This table holds volume per atom, band gap and density for 15 crystals of space group Cmc2_1. The values come from PBEsol calculations run in the unnamed plane-wave code. The mean atomic mass needs no calculation, since the formula already fixes it.

```
crystal  volume per atom (Å³)  band gap (eV)  density (g/cm³)  mean atomic mass (u)
AlIn2N3                 13.55            0.9             6.10                  49.8
Zn4SO3                  13.35            0.7             5.31                  42.7
Al2O3                   13.26            4.2             2.55                  20.4
ScAl2N3                 11.47            2.9             3.40                  23.5
W4Si7                   14.26            0.0             9.87                  84.7
VZn2N3                  11.33            1.2             5.46                  37.3
MgZn3O4                 11.80            1.3             5.00                  35.6
B2O3                     7.48            8.4             3.09                  13.9
GaAl3N4                 10.69            3.5             4.01                  25.8
ScAl3N4                 11.27            3.6             3.35                  22.7
Y2AlN3                  14.57            1.6             4.69                  41.1
AlHO2                    7.92            5.4             3.15                  15.0
Ga2InN3                 12.58            1.0             6.52                  49.4
Zn2SbN3                 12.81            0.2             6.36                  49.1
MoP2                    14.36            0.0             6.08                  52.6
```

Y2AlN3 tops the table in volume per atom with 14.57 Å³, while B2O3 comes last with 7.48 Å³. The volume per atom and the mean atomic mass tend to rise together: a larger volume per atom usually comes with a higher mean atomic mass.

Al2O3 and VZn2N3 go against this. The volume per atom is 13.26 Å³ for Al2O3 and 11.33 Å³ for VZn2N3, while the mean atomic mass is 20.4 u for Al2O3 and 37.3 u for VZn2N3, so Al2O3 has the lower mean atomic mass despite its larger volume per atom. Averaged over the 5 crystals that contain oxygen, the volume per atom is 10.76 Å³, against 12.69 Å³ for the rest.